## Calculated formation energy and mean nearest-neighbour distance of crystals that contain calcium

This table collects the calculated formation energy and mean nearest-neighbour distance of 13 crystals that contain calcium. UPET 0.3.1 serves for all calculations, which use PET-MAD-S 1.6.

| crystal | structure | formation energy (eV/atom) | mean nearest-neighbour distance (Å) |
|---|---|---|---|
| BaCa3Cl4F4 | I4mm | -3.525 | 2.59 |
| BaCaF4 | R-3m | -4.186 | 2.42 |
| CaHfN2 | R-3m | -1.852 | 2.29 |
| CaGa2As2 | R-3m | -0.766 | 2.59 |
| Ca3Br4F2 | I4/mmm | -2.827 | 2.51 |
| Sr3CaS4 | Pm-3m | -2.485 | 2.99 |
| Ca2SnS4 | Ama2 | -1.572 | 2.51 |
| CaPd2As2 | I4/mmm | -0.794 | 2.65 |
| Ca3Pb | Cu3Au type | -0.473 | 3.57 |
| SrCaCd4Sb4 | P-3m1 | -0.620 | 2.96 |
| CaF2 | P6_3/mmc | -4.082 | 2.36 |
| CaAlSi | P-6m2 | -0.448 | 2.70 |
| CaPbF4 | P4/mmm | -3.410 | 2.43 |

The formation energy and the mean nearest-neighbour distance follow a common trend: where the formation energy is higher, the mean nearest-neighbour distance is usually larger too. One exception is CaHfN2: its formation energy is higher than that of BaCa3Cl4F4 (-1.852 eV/atom against -3.525 eV/atom), yet its mean nearest-neighbour distance is smaller (2.29 Å against 2.59 Å). The mean nearest-neighbour distance ranges from 2.29 Å for CaHfN2 to 3.57 Å for Ca3Pb.